**Results: bulk modulus, volume per atom, formation energy and shear modulus for crystals that contain germanium**

For 10 crystals that contain germanium I calculated the bulk modulus, volume per atom, formation energy and shear modulus with PET-OMat-S, using UPET 0.3.1. The results are in the table.

| crystal | structure | bulk modulus (GPa) | volume per atom (Å³) | formation energy (eV/atom) | shear modulus (GPa) |
|---|---|---|---|---|---|
| Pt2Ir2Si3Ge | Pm | 181 | 15.3 | −0.64 | 75.4 |
| Co2Ni2SiGe3 | P1 | 153 | 13.1 | −0.32 | 63.9 |
| Hf8Al3Ge | P422 | 114 | 20.1 | −0.37 | 60.8 |
| Ni3PdSiGe | Pmma | 173 | 12.6 | −0.38 | 57.2 |
| Co2NiPtSi2Ge2 | P4mm | 168 | 13.1 | −0.29 | 56.0 |
| Si7Ge2Sn | R3m | 73 | 22.4 | 0.08 | 50.2 |
| GePb6C5 | Cm | 69 | 21.2 | 1.30 | 42.4 |
| Ca4SiGe7 | R3m | 48 | 24.3 | −0.47 | 38.1 |
| Si4Ge6SnPb | P1 | 57 | 24.7 | 0.11 | 37.0 |
| Ge3SnS4 | Cmmm | 66 | 21.3 | −0.25 | 33.0 |

The volume per atom ranges from 12.6 Å³ for Ni3PdSiGe to 24.7 Å³ for Si4Ge6SnPb. Sorting by bulk modulus roughly reverses the order by volume per atom, since higher bulk moduli tend to come with smaller volumes per atom. Pt2Ir2Si3Ge and Co2Ni2SiGe3 go against this. Pt2Ir2Si3Ge has the higher bulk modulus of the two, 181 GPa compared with 153 GPa, but its volume per atom, 15.3 Å³, is larger than the 13.1 Å³ of Co2Ni2SiGe3.